# Table of outward shift of the neighbours and defect formation energy for aluminium vacancies

All values in the table below are results of calculations with r2SCAN in the unnamed code. They give the outward shift of the neighbours and defect formation energy of 9 aluminium vacancies.

```
crystal      crystal structure                                                                  defect  mean outward shift of neighbours (Å)  defect formation energy (eV)
Sr2AlMoO6                Fm-3m                                            Al vacancy, cell of 39 atoms                                  0.13                         5.688
AlIr                 CsCl type                                            Al vacancy, cell of 63 atoms                                  0.02                         1.514
Al6Co3NiRu2               Pmmm              Al vacancy (next to 6 Al, 4 Co and 4 Ru), cell of 23 atoms                                 −0.03                         4.410
AlNi                      R-3m  Al vacancy, +1.6% biaxial strain in the (0001) plane, cell of 31 atoms                                 −0.02                         2.327
AlN                   wurtzite                                            Al vacancy, cell of 47 atoms                                  0.19                         9.579
Ti2NbAl9                  C2/m                              Al vacancy (site 5 of 5), cell of 35 atoms                                 −0.02                         2.828
Al2O3                      R-3                              Al vacancy (site 1 of 3), cell of 69 atoms                                  0.15                         5.153
Al3Ru2                  I4/mmm                    Al vacancy (next to 6 Al and 8 Ru), cell of 44 atoms                                 −0.01                         3.346
ScAl2              cubic Laves                                            Al vacancy, cell of 23 atoms                                 −0.08                         1.292
```

Of all crystals listed, the Al vacancy in AlN has the highest defect formation energy (9.579 eV) and the Al vacancy in ScAl2 the lowest (1.292 eV). A larger outward shift of the neighbours goes, as a rule, with a higher defect formation energy. An exception is the Al vacancy in AlIr compared with the Al vacancy in Al6Co3NiRu2. Although the Al vacancy in AlIr has the larger outward shift of the neighbours, 0.02 Å against −0.03 Å, its defect formation energy of 1.514 eV is lower than the 4.410 eV of the Al vacancy in Al6Co3NiRu2.